**Table: surface energy and mean nearest-neighbour distance for films that contain sulfur**

Below are the surface energy and mean nearest-neighbour distance of 9 films that contain sulfur. None of these numbers comes from experiment. They were all calculated in UPET 0.3.1 at the PET-OMAD-S level.

| crystal | crystal structure | film | surface energy (J/m²) | mean nearest-neighbour distance (Å) |
|---|---|---|---|---|
| GeS2(110) | I-42d | 11.8 Å | 0.57 | 2.18 |
| In2CS(11-20) | R3m | 7.6 Å | 0.84 | 2.24 |
| CuAsS(100) | Pnma | 11.3 Å | 0.43 | 2.24 |
| Nb2S5(010) | Pmmn | 15.1 Å | 0.55 | 2.27 |
| NbVS4(010) | Cmmm | 16.6 Å | 0.36 | 2.30 |
| Zn3Hg2SeS4(11-20) | R3m | 5.9 Å | 0.33 | 2.32 |
| HfSnS4(100) | P2_1 | 6.2 Å | 0.25 | 2.39 |
| Ba2SO(11-20) | P3m1 | 6.9 Å | 0.24 | 2.57 |
| CsLuS2(11-20) | P6_3/mmc | 7.9 Å | 0.41 | 2.75 |

For In2CS(11-20) the surface energy is 0.84 J/m². No crystal in the table goes above that. For Ba2SO(11-20) it is 0.24 J/m², and none goes below. A rough rule holds in this set. A larger mean nearest-neighbour distance tends to come with a lower surface energy. Treat it as a tendency only. Here is a case that breaks the rule. CsLuS2(11-20) has a mean nearest-neighbour distance of 2.75 Å, Zn3Hg2SeS4(11-20) one of 2.32 Å. So the mean nearest-neighbour distance is larger for CsLuS2(11-20). Its surface energy is 0.41 J/m², though, and that is higher than 0.33 J/m² for Zn3Hg2SeS4(11-20).